## Crystals of space group P-6m2: densities of states near the Fermi level

For 12 crystals of space group P-6m2, the densities of states near the Fermi level were calculated with LDA, using Quantum ESPRESSO. The results are gathered in the table below. These calculations start from structures that had been relaxed with rev-vdW-DF2, not with the method used for the values themselves. Unlike the other columns, the mean atomic mass does not come from the calculations but from the formula of each crystal.

```
crystal	mean atomic mass (u)	DOS within 0.2 eV of the Fermi level (states/eV per atom)
InB3N4	25.4	0.08
Co2SeSO	49.0	0.81
ReWS4	83.0	0.62
NbRuSe4	85.0	0.80
MoSnSe4	88.4	0.34
ScInAsI	90.4	0.41
NbTeSe	99.8	1.07
TiMoTe4	109.0	0.36
WTeO	109.1	0.28
PtTeS	118.2	0.60
GePb2C	124.8	0.84
WSbBr	128.5	0.80
```

Knowing the mean atomic mass of a crystal here tells us little about its density of states near the Fermi level. Among the crystals in the table, NbTeSe has the highest density of states near the Fermi level (1.07 states/eV per atom), and InB3N4 has the lowest density of states near the Fermi level (0.08 states/eV per atom).